For 17 crystals of four elements, the effective hole mass, band gap and effective electron mass were calculated with r2SCAN. The calculations were run in VASP 6.6.1, and the results are collected in the table. The calculations were done on structures that had previously been relaxed with r2SCAN+D3(BJ). No calculation is needed for the mean atomic mass, which is given by the formula.

```
crystal	structure	hole mass (mₑ)	band gap (eV)	electron mass (mₑ)	mean atomic mass (u)
BiSbTe2Se	P2/m	0.131	0.313	0.10	132.98
Bi4Te2SeS3	Pm	0.849	1.283	0.18	126.63
Bi2Sb4Te3Se6	C2/m	0.313	0.595	0.13	117.44
WMoTeSe3	C2/m	1.088	0.827	0.56	107.38
GaInTeSe	R3m	0.232	0.931	0.12	97.78
Sb8Te5SeS6	Pm	0.616	0.562	0.29	94.17
Sb4Te2SeS3	Pm	0.625	0.540	0.27	91.74
GaIn3Te2S2	P3m1	0.342	0.872	0.15	91.69
Mg2In2Te2Se3	P-3m1	0.362	1.594	0.29	85.60
Mo2TeSe2S	P2_1/m	1.112	0.949	0.67	84.92
Sb8TeSe5S6	Pm	1.136	0.895	0.28	84.44
WMoTeS3	Cm	0.962	0.808	0.56	83.93
Mo4TeSe4S3	P3m1	1.136	0.415	0.56	76.96
GaInSeS	P6_3mc	0.333	1.330	0.16	73.89
GaInSeS	R3m	0.329	1.122	0.17	73.89
HfSn2SeS5	P3m1	0.583	1.075	0.51	72.80
ZrSn2SeS5	P3m1	0.607	1.000	0.64	63.10
```

Sb8Te5SeS6 and ZrSn2SeS5 have nearly the same effective hole mass (0.616 mₑ and 0.607 mₑ) but clearly different effective electron mass values (0.29 mₑ and 0.64 mₑ). When the crystals are compared by effective hole mass, those with the larger values are mostly found to have a larger effective electron mass too. An exception is found for Sb8TeSe5S6 and ZrSn2SeS5: the effective hole mass of Sb8TeSe5S6 is larger (1.136 mₑ against 0.607 mₑ), yet its effective electron mass is smaller (0.28 mₑ against 0.64 mₑ). Another exception is given by Bi4Te2SeS3 and HfSn2SeS5. The larger effective hole mass is found for Bi4Te2SeS3 (0.849 mₑ against 0.583 mₑ), but its effective electron mass of 0.18 mₑ is smaller than the 0.51 mₑ of HfSn2SeS5. The mean effective hole mass is 1.075 mₑ for the 4 crystals that contain molybdenum and 0.497 mₑ for all others.